This table covers 16 point defects in crystals that contain germanium. Their outward shift of the neighbours and maximum shift of a host atom were calculated in GPAW 26.7.0 at the PBEsol level.

| crystal | crystal structure | defect | mean outward shift of neighbours (Å) | max. shift of a host atom (Å) |
|---|---|---|---|---|
| Si7Ge | Pm | Ge-on-Si antisite (site 1 of 7), cell of 32 atoms | 0.0 | 0.041 |
| Si3Ge2Sn | P3m1 | Si-on-Sn antisite, cell of 24 atoms | −0.2 | 0.194 |
| GeC | P6_3mc | C vacancy (site 2 of 2), −2% biaxial strain in the (0001) plane, cell of 31 atoms | 0.0 | 0.068 |
| SiGe | R3m | Ge vacancy (site 1 of 4), cell of 31 atoms | −0.3 | 0.416 |
| WMoSi3Ge | P4mm | Mo-on-W antisite, cell of 24 atoms | 0.0 | 0.004 |
| SiGe3 | Imm2 | Ge vacancy (next to 2 Ge and 2 Si), cell of 31 atoms | −0.3 | 0.503 |
| SiGe4Sn | Imm2 | Ge-on-Si antisite, cell of 30 atoms | 0.0 | 0.039 |
| Si9Ge | Imm2 | Si vacancy (site 5 of 5), cell of 29 atoms | −0.3 | 0.386 |
| Si5Ge2 | Cm | Ge-on-Si antisite (site 2 of 10), cell of 42 atoms | 0.0 | 0.041 |
| Ge2TeS | Pm | Te vacancy, cell of 31 atoms | −0.1 | 0.548 |
| GeSiC2 | P3m1 | C-on-Si antisite (site 2 of 2), cell of 32 atoms | −0.2 | 0.220 |
| SiGe7Sn4 | P3m1 | Sn vacancy (site 2 of 4), cell of 35 atoms | −0.6 | 0.660 |
| Si3Ge2 | C2/m | Ge vacancy (next to 3 Ge and 1 Si), cell of 29 atoms | −0.4 | 0.434 |
| Si5GeC2 | Amm2 | Ge vacancy, cell of 31 atoms | −0.3 | 0.426 |
| ZrGeSb | P4/nmm | Zr vacancy, cell of 23 atoms | 0.0 | 0.182 |
| Si5Ge3 | Amm2 | Ge vacancy (site 1 of 2), cell of 31 atoms | −0.4 | 0.426 |

Broadly, a larger outward shift of the neighbours goes with a smaller maximum shift of a host atom in this set. The Te vacancy in Ge2TeS runs against this trend: its outward shift of the neighbours is larger than that of the Ge vacancy in SiGe (−0.1 Å against −0.3 Å), yet its maximum shift of a host atom, at 0.548 Å, is larger than the 0.416 Å of the Ge vacancy in SiGe. Here too the tendency fails, for the Ge vacancy in SiGe3 and the Ge vacancy in Si5Ge3. The Ge vacancy in SiGe3 has the larger outward shift of the neighbours (−0.3 Å against −0.4 Å), and still its maximum shift of a host atom is larger (0.503 Å against 0.426 Å for the Ge vacancy in Si5Ge3). The largest maximum shift of a host atom in the table belongs to the Sn vacancy in SiGe7Sn4 (0.660 Å), the smallest to the Mo-on-W antisite in WMoSi3Ge (0.004 Å).